**Crystals that contain gallium: formation energy and volume per atom**

We ran PBE calculations in VASP 6.6.1 for 20 crystals that contain gallium. The table shows the resulting formation energy and volume per atom. The mean atomic mass is not a calculated result. It follows from the formula.

```
crystal               structure  formation energy (eV/atom)  mean atomic mass (u)  volume per atom (Å³)
GaTlAsP                     R3m                      −0.029                    95                  26.1
TmGa4Ni                    Cmcm                      −0.508                    84                  17.0
YMn16Ga12                 I-43m                       0.035                    62                  14.7
SrGa2                  I4_1/amd                      −0.471                    76                  25.8
Al3Ga2As3P2                 R3m                      −0.465                    51                  22.5
Sc3Al3Ga2N8                  Cm                      −1.093                    29                  10.0
YGaIn3N5                    R3m                      −0.254                    57                  15.7
HfGa6W                     C2/m                      −0.130                    98                  16.3
MnGaNi2Sn                  Pnma                      −0.165                    72                  14.9
Ca2GaAuO4                P4/mmm                      −1.681                    51                  13.7
Al2Ga2AsPN2                  P2                      −0.399                    41                  16.0
Ga6InSb4As3                 R3m                      −0.182                    89                  28.2
YScGa2N4                    R3m                      −0.819                    41                  11.5
AlGa2In2As5                 R3m                      −0.305                    77                  26.0
ScAlGa6In4N12                Cm                      −0.371                    47                  13.3
Ga4In2Sb3As2P                Pm                      −0.187                    88                  28.2
SrAl3Ga                    Cccm                      −0.272                    48                  22.3
Ga4InSb5                    R3m                      −0.136                   100                  31.3
AlGa2Sb2As                 P3m1                      −0.206                    81                  28.0
AlGaO3         cubic perovskite                      −1.565                    29                   9.9
```

YMn16Ga12 has the highest formation energy, at 0.035 eV/atom. Ca2GaAuO4 has the lowest formation energy, at −1.681 eV/atom. A higher formation energy tends to go with a higher mean atomic mass. Compare YMn16Ga12 and Ga4In2Sb3As2P. YMn16Ga12 has a higher formation energy (0.035 eV/atom, against −0.187 eV/atom for Ga4In2Sb3As2P), but a lower mean atomic mass (62 u, against 88 u).